We ran HSE06@PBE calculations in GPAW on 12 films that contain gallium and collected their electron affinity, ionisation energy and band gap in the table below. Before these calculations, all structures had been relaxed with PBEsol.

```
crystal           crystal structure                    film  electron affinity (eV)  ionisation energy (eV)  band gap (eV)
GaAlAs2(11-20)                  R3m                  12.0 Å                   3.944                     5.5            1.6
Ga5As3P2(100)                  Imm2                   7.9 Å                   3.803                     5.5            1.7
LiGaO2(001)                P4_12_12                   8.0 Å                   3.329                     7.7            4.4
Al3Ga2As3P2(010)                 Cm                   7.9 Å                   3.921                     5.8            1.9
Ga2O3(0001)                    R-3c                  13.5 Å                   3.699                     8.2            4.5
BaGa2As2(010)                P2_1/c                   9.9 Å                   2.521                     3.7            1.2
Al2GaN3(11-20)                 P3m1                   4.7 Å                   3.504                     6.2            2.7
AlGaO3(001)                    C2/m                   5.6 Å                   4.104                     8.0            3.9
AlGa2As3(11-20)                   –  8 Å, As at the surface                   3.831                     5.5            1.7
AlGa3SbAs3(010)                  Cm                   4.1 Å                   3.417                     5.5            2.1
GaSb(10-10)                wurtzite                   3.7 Å                   3.435                     5.2            1.8
AlGaPN(11-20)                     –   8 Å, N at the surface                   4.546                     5.5            1.0
```

On the whole, the band gap goes up as the ionisation energy goes up. Expect some exceptions. Take GaAlAs2(11-20) (ionisation energy 5.5 eV, band gap 1.6 eV) and GaSb(10-10) (ionisation energy 5.2 eV, band gap 1.8 eV). The first has the higher ionisation energy, but its band gap is smaller, which goes against the trend. No crystal in the table has a band gap above that of Ga2O3(0001) (4.5 eV) or below that of AlGaPN(11-20) (1.0 eV).